## Arsenic-doped crystals: calculated distance to the site's neighbours and change in volume per atom

For 8 arsenic-doped crystals we calculated the distance to the site's neighbours and change in volume per atom with MACE-MPA-0, using MACE 0.3.16. The results are collected in the table below.

\begin{tabular}{lrrrr}
\hline
crystal & crystal structure & defect & mean distance to neighbours (Å) & change in volume (\%) \\
\hline
SiGe & P3m1 & As-doped, cell of 54 atoms & 2.470 & -0.1 \\
ZnS & P3m1 & As-doped, cell of 48 atoms & 2.399 & 0.8 \\
SiC & zinc blende & As-doped, cell of 54 atoms & 2.231 & 3.0 \\
CaSb2O6 & P-31m & As-doped, cell of 72 atoms & 1.889 & -0.9 \\
MgSiN2 & Pna2\_1 & As-doped, cell of 32 atoms & 2.210 & 5.4 \\
MgS & rock salt & As-doped, cell of 32 atoms & 2.636 & 1.9 \\
Si & diamond & As-doped, cell of 54 atoms & 2.445 & 0.1 \\
CaSe & rock salt & As-doped, cell of 32 atoms & 2.931 & 1.6 \\
\hline
\end{tabular}

There is no clear connection here between distance to the site's neighbours and change in volume per atom. The largest distance to the site's neighbours in the table belongs to As-doped CaSe, and the smallest distance to the site's neighbours belongs to As-doped CaSb2O6.